I calculated the mean nearest-neighbour distance and surface energy of 19 films that contain oxygen with rigid-ion Morse, running LAMMPS, and set out the values in the table below.

```
crystal	crystal structure	film	mean nearest-neighbour distance (Å)	surface energy (J/m²)
Mg3ZnO4(110)	P4/mmm	6.3 Å	2.096	1.08
TiSiO4(010)	Cmmm	6.3 Å	1.770	1.53
Mg2ZnO3(001)	C2/m	11.3 Å	2.041	1.58
ZrO2(001)	I4_1/amd	8.1 Å	2.088	1.69
CaO(110)	rock salt	13.7 Å	2.362	1.47
ZrGeO4(100)	Cmmm	9.9 Å	1.912	2.33
MgO(110)	zinc blende	16.3 Å	1.967	1.28
GeSnO4(001)	P2_1/c	7.4 Å	1.843	2.16
MgZn3O4(010)	Cm	4.9 Å	1.928	1.27
ZnO(110)	zinc blende	6.4 Å	1.913	1.29
SnSiO4(010)	P2_1/c	9.1 Å	1.740	1.64
MgZnO2(100)	Pmn2_1	6.5 Å	1.933	1.27
GdScO3(100)	Pnma	5.8 Å	2.094	1.41
TiO2(001)	P4_2/mnm	7.4 Å	1.848	2.25
Li2O(111)	antifluorite	10.5 Å	1.995	0.65
Al2O3(100)	Pbcn	7.1 Å	1.784	2.58
NiO(001)	rock salt	10.2 Å	2.089	1.11
GeO2(001)	rutile	11.6 Å	1.809	2.53
BaO(001)	rock salt	13.7 Å	2.750	0.58
```

No crystal in the table exceeds BaO(001) in mean nearest-neighbour distance (2.750 Å), and none falls below SnSiO4(010) (1.740 Å). By and large, surface energy and mean nearest-neighbour distance run against each other in this table. Consider ZrO2(001) and ZnO(110). The surface energy is 1.69 J/m² for ZrO2(001) and 1.29 J/m² for ZnO(110), so ZrO2(001) has the higher surface energy. Its mean nearest-neighbour distance, however, is larger: 2.088 Å, as against 1.913 Å.